Band gap and effective hole mass of crystals that contain oxygen

This table holds band gap and effective hole mass for 11 crystals that contain oxygen. The calculations used r2SCAN+rVV10 as implemented in the unnamed code. The relaxed structures come from PBE. The mean atomic mass is not a calculated result. It follows from the formula.

| crystal | structure | band gap (eV) | hole mass (mₑ) | mean atomic mass (u) |
|---|---|---|---|---|
| ZrTiN2O | Cc | 2.0 | 1.8 | 36.62 |
| NbVZnCdO7 | P1 | 3.2 | 2.6 | 39.42 |
| SiSn3O8 | Pmmm | 1.5 | 1.9 | 42.68 |
| LaLuAl2O6 | I-42m | 4.3 | 1.1 | 46.38 |
| LuScTa2O8 | C2 | 4.3 | 2.1 | 59.15 |
| ZrTi2Pb3O9 | Cmm2 | 2.6 | 0.6 | 63.50 |
| SrCdAg4O4 | C2 | 0.8 | 1.5 | 69.55 |
| ZnSnBi2O6 | Cm | 2.2 | 1.1 | 69.80 |
| SrAg4SnO4 | C2 | 1.9 | 1.5 | 70.18 |
| ZrSnPb2O6 | I4mm | 2.8 | 0.7 | 72.03 |
| BaSrAg4O4 | C2 | 1.8 | 0.8 | 72.04 |

The band gap and the mean atomic mass show no clear relation in this table. For the 3 crystals that contain strontium, the band gap averages 1.5 eV. The remaining crystals average 2.9 eV.